Included here are 13 crystals that contain iron, each with its maximum atomic spin moment and degree of spin polarisation near the Fermi level. The calculations were carried out in VASP at the PBE level.

| crystal | structure | max. spin moment of an atom (μB) | degree of spin polarisation (%) |
|---|---|---|---|
| FeSi2 | fluorite | 0.24 | 5 |
| SrFeSe2N | P4/mmm | 1.34 | 33 |
| KFeSeS | Cc | 2.20 | 47 |
| ZnGaFe6 | P2/m | 2.43 | 15 |
| FeCo2Ni | P-6m2 | 2.44 | 68 |
| MnFeCo2 | Cmm2 | 2.56 | 14 |
| Fe4Ni | I4/m | 2.57 | 56 |
| Fe2Co5 | C2/m | 2.58 | 67 |
| FeCo4 | Immm | 2.59 | 69 |
| Li3Fe | Cu3Au type | 2.90 | 70 |
| SrZrTiFeO6 | F-43m | 3.55 | 100 |
| MnFePd2 | Pmmm | 3.79 | 65 |
| NaLiFe2O4 | P2/m | 3.84 | 89 |

There is a broad tendency for a higher degree of spin polarisation near the Fermi level to go with a larger maximum atomic spin moment. The trend does not hold for KFeSeS and MnFeCo2. Although KFeSeS has the higher degree of spin polarisation near the Fermi level of the two (47 % versus 14 %), its maximum atomic spin moment of 2.20 μB is smaller than that of MnFeCo2 (2.56 μB).